## Data on point defects in crystals that contain nitrogen: change in volume per atom and distance to the site's neighbours

All change in volume per atom and distance to the site's neighbours values for the 10 point defects in crystals that contain nitrogen below were calculated in the chgnet package at the CHGNet 0.3.0+D3(BJ) level.

```
crystal,crystal structure,defect,change in volume (%),mean distance to neighbours (Å)
ScAl2GaN4,Pm,"Cd-doped, cell of 32 atoms",2.479,2.2494
GaN,wurtzite,12.5% Au,3.524,2.1621
Zn3Si2GeN6,P31m,"Ga-doped, cell of 36 atoms",0.856,1.9782
AlBN2,Cm,11.1% Zn,3.074,1.9538
Al7InN8,P3m1,12.5% C,1.683,1.9532
GaInN2,P-4m2,"Al-doped, cell of 32 atoms",-0.463,1.9107
Ge3N4,I-43d,12.5% C,3.197,1.8789
Si3N4,P31c,"O-doped, cell of 28 atoms",0.356,1.8056
B3P2N,Cmc2_1,"C-doped, cell of 48 atoms",-2.542,1.6819
Si3Ge3N8,P-6,"B-doped, cell of 28 atoms",-3.904,1.6011
```

At one end of the range stands Cd-doped ScAl2GaN4, whose distance to the site's neighbours of 2.2494 Å is the largest in the table, and at the other end B-doped Si3Ge3N8, with 1.6011 Å. There is a general tendency for the change in volume per atom to be larger in crystals whose distance to the site's neighbours is larger. Ga-doped Zn3Si2GeN6 and Ge3N4 with 12.5% C go against this: Ga-doped Zn3Si2GeN6 has the larger distance to the site's neighbours of the two (1.9782 Å against 1.8789 Å), yet its change in volume per atom is smaller (0.856 % against 3.197 %). A mean distance to the site's neighbours of 2.1074 Å is found for the 3 crystals that contain gallium, against 1.8361 Å for all other entries.